Results on volume per atom, density and band gap for crystals that contain indium

The following table gives calculated values for 9 crystals that contain indium. The volume per atom, density and band gap were computed with PBEsol+D3(BJ)-ATM, and all runs were performed with the unnamed plane-wave code.

```
crystal     structure  volume per atom (Å³)  density (g/cm³)  band gap (eV)
AlGaIn2O6       P-6m2                 11.10            6.320          1.897
AlGaIn2S6       P-6m2                 20.19            4.267          0.471
GaInS2          P-6m2                 22.62            4.564          1.062
Ga3InSbP3         R3m                 22.74            4.916          0.331
AlGaIn2Se6      P-6m2                 23.63            5.622          0.000
GaInSe2         P-6m2                 25.37            5.604          0.510
In3AsP2          P3m1                 25.61            5.202          0.280
InAgSe2         I-42d                 26.51            5.959          0.000
GaInTe2         P-6m2                 30.63            5.959          0.000
```

In general, the larger the volume per atom, the smaller the band gap, with some exceptions. One departure from the trend concerns GaInSe2 and Ga3InSbP3. With a volume per atom of 25.37 Å³, GaInSe2 lies above Ga3InSbP3 at 22.74 Å³, but its band gap, 0.510 eV, is larger than that of Ga3InSbP3, 0.331 eV. Along GaInS2 22.62 Å³, GaInSe2 25.37 Å³, GaInTe2 30.63 Å³, where a single element descends its group, each step brings an increase in the volume per atom. Averaged over the 3 crystals that contain aluminium, the volume per atom is 18.31 Å³. For the remaining crystals the mean is 25.58 Å³.

The band gaps reported here, calculated with PBEsol+D3(BJ)-ATM, are usually smaller than measured values.